For 10 crystals that contain titanium, the mean nearest-neighbour distance, effective hole mass and formation energy were calculated with PBEsol using GPAW, and the results are collected in the table below. The mean atomic mass listed here requires no calculation beyond averaging the atomic masses in the formula.

```
crystal,structure,mean nearest-neighbour distance (Å),mean atomic mass (u),hole mass (mₑ),formation energy (eV/atom)
HfTiPb2O6,P4mm,2.044,73.68,0.5,-2.4591
HfTiPb2O6,I4mm,2.059,73.68,0.5,-2.4507
ZrTiPb2O6,Fm-3m,2.145,64.95,0.4,-2.4249
TiSn3S8,R-3m,2.497,55.04,0.8,-0.6231
Ti4Pb2O9F2,C2/m,1.985,46.34,2.1,-2.7517
HfTi2SnO8,P3m1,1.834,43.41,1.5,-2.6103
TiSnO3,cubic perovskite,2.114,42.91,0.3,-2.2618
Ca2TiSnO6,P4/mmm,2.095,34.27,1.1,-2.6591
MgTi2CdO6,R3,1.916,32.84,1.9,-2.6375
TiSi3O8,Cmmm,1.800,21.68,1.5,-2.7560
```

The mean nearest-neighbour distance ranges from 1.800 Å for TiSi3O8 up to 2.497 Å for TiSn3S8. The formation energy and the mean nearest-neighbour distance broadly rise together: entries whose formation energy is higher mostly have a mean nearest-neighbour distance that is larger too. One departure from the trend involves HfTiPb2O6 (P4mm) and Ca2TiSnO6. The formation energy is -2.4591 eV/atom for HfTiPb2O6 (P4mm) and -2.6591 eV/atom for Ca2TiSnO6, whereas the mean nearest-neighbour distance is 2.044 Å and 2.095 Å respectively, so the mean nearest-neighbour distance of HfTiPb2O6 (P4mm) is smaller despite its higher formation energy.